Single layers: ionisation energy, band gap, mean nearest-neighbour distance and electron affinity

Here we collect calculated values of the ionisation energy, band gap, mean nearest-neighbour distance and electron affinity for 14 single layers. Every value comes from LDA calculations run in SIESTA.

| crystal | ionisation energy (eV) | band gap (eV) | mean nearest-neighbour distance (Å) | electron affinity (eV) |
|---|---|---|---|---|
| BiSbTeSe2 | 5.898 | 0.87 | 2.899 | 5.0 |
| Tl2S | 4.881 | 1.19 | 2.861 | 3.7 |
| Sc2Te3 | 5.369 | 0.36 | 2.833 | 5.0 |
| As2Te3 | 4.905 | 0.69 | 2.742 | 4.2 |
| HfSe2 | 5.615 | 0.43 | 2.640 | 5.2 |
| CuI | 4.628 | 2.51 | 2.585 | 2.1 |
| In2S3 | 6.900 | 0.90 | 2.564 | 6.0 |
| ZrSn3S8 | 6.596 | 0.51 | 2.558 | 6.1 |
| CuBr | 5.298 | 2.03 | 2.464 | 3.3 |
| Ti2Tl2AsPSe10 | 5.867 | 0.82 | 2.431 | 5.1 |
| TaWS4 | 5.986 | 0.00 | 2.407 | 5.9 |
| As2S3 | 5.537 | 1.01 | 2.402 | 4.5 |
| Ga2S3 | 6.507 | 0.36 | 2.390 | 6.1 |
| CuCl | 5.586 | 1.76 | 2.307 | 3.8 |

For the ionisation energy, the extremes are In2S3 (6.900 eV) and CuI (4.628 eV), the former being the highest and the latter the lowest. The electron affinity and the ionisation energy tend to rise together: a larger electron affinity mostly goes with a higher ionisation energy.

One case running against this is Sc2Te3, whose electron affinity (5.0 eV) exceeds that of CuCl (3.8 eV) while its ionisation energy (5.369 eV) is lower than that of CuCl (5.586 eV). If we separate out the 6 crystals that contain sulfur, their mean ionisation energy comes to 6.068 eV, compared with 5.396 eV for the rest.